## Table of change in volume per atom, maximum gap near the Fermi level and distance to the site's neighbours for point defects in crystals that contain tellurium

This entry covers 14 point defects in crystals that contain tellurium. Their change in volume per atom, maximum gap near the Fermi level and distance to the site's neighbours come from PBE calculations run in VASP 6.6.1.

```
crystal      crystal structure                      defect  change in volume (%)  max. gap near the Fermi level (eV)  mean distance to neighbours (Å)
Be4TeO7                  F-43m   B-doped, cell of 48 atoms                   0.6                               1.964                            1.509
MgZnTe2                     Cm                    12.5% Ag                  -0.5                               1.431                            2.787
MgTe               zinc blende                     3.7% Sb                   1.1                               1.348                            3.061
NaBiTe2                   R-3m  Pb-doped, cell of 28 atoms                   0.0                               1.074                            3.240
ZnTe               zinc blende   I-doped, cell of 32 atoms                   2.3                               1.000                            2.920
MgCdTe2                   P3m1                    11.1% In                   1.1                               0.947                            2.982
TeO3                      R-3c   F-doped, cell of 32 atoms                   2.7                               0.944                            2.090
ZnCd2Te3                  P3m1  Mg-doped, cell of 24 atoms                   1.2                               0.712                            2.840
ZnCdTe2                   Pmm2                    16.7% Cl                  -0.6                               0.455                            2.636
Sb2As2Te5Se                 Cm   S-doped, cell of 30 atoms                   0.1                               0.450                            3.096
Sc2GeTe4                 I-4m2  Sn-doped, cell of 35 atoms                   1.4                               0.422                            3.103
Ge3TeSeS                    Cm  Sb-doped, cell of 24 atoms                   0.4                               0.383                            2.774
Cd2TeSe                     Cm                    11.1% Sb                   0.9                               0.313                            2.790
CdHgTeS                     P2  Bi-doped, cell of 24 atoms                   0.2                               0.233                            2.967
```

The maximum gap near the Fermi level and the distance to the site's neighbours vary largely independently of each other across the table.